## Table of defect formation energy and density of states near the Fermi level across point defects in crystals that contain zinc

For 13 point defects in crystals that contain zinc we calculated the defect formation energy and density of states near the Fermi level with PBEsol, using the unnamed plane-wave code. The results are collected in the table below.

| crystal | crystal structure | defect | defect formation energy (eV) | DOS within 0.4 eV of the Fermi level (states/eV per atom) |
|---|---|---|---|---|
| BaMg2Zn2Si3 | P-4m2 | Zn vacancy, cell of 31 atoms | 1.12 | 0.24 |
| ZnCu | R-3m | Cu vacancy, cell of 31 atoms | 1.01 | 0.28 |
| La2MgZn3Al4 | P-4m2 | Zn interstitial, cell of 31 atoms | 1.44 | 0.31 |
| ZnCu7 | P2/m | Cu vacancy (site 4 of 5), cell of 31 atoms | 1.13 | 0.31 |
| Sr3Zn4Sb4 | Immm | Sb-on-Zn antisite, cell of 33 atoms | -0.01 | 0.33 |
| LiZn3CdPt3 | P-4m2 | Zn vacancy (next to 4 Cd, 4 Pt and 4 Zn), cell of 31 atoms | 0.70 | 0.34 |
| ZnAgPt2 | Pmmm | Pt vacancy, +1% biaxial strain in the (100) plane, cell of 31 atoms | 1.28 | 0.39 |
| ThZn4 | I4/mmm | C interstitial, −1.5% biaxial strain in the (001) plane, cell of 26 atoms | 1.54 | 0.48 |
| ZrZn3Ni2 | P6/mmm | Zr vacancy, cell of 35 atoms | 4.40 | 0.63 |
| Zr6ZnSb2 | P-62m | H interstitial, cell of 28 atoms | -0.88 | 0.65 |
| ZnCuO2 | P3m1 | Zn-on-Cu antisite (site 3 of 3), cell of 48 atoms | -1.86 | 0.68 |
| LiZnPt6 | P4/mmm | Pt vacancy (next to 2 Li, 8 Pt and 2 Zn), cell of 31 atoms | 1.76 | 0.70 |
| MnZnNi6 | P4/mmm | Ni-on-Mn antisite, cell of 32 atoms | 0.47 | 1.19 |

There is no clear connection here between density of states near the Fermi level and defect formation energy. Of the crystals listed, the Zr vacancy in ZrZn3Ni2 has the highest defect formation energy (4.40 eV) and the Zn-on-Cu antisite in ZnCuO2 has the lowest defect formation energy (-1.86 eV).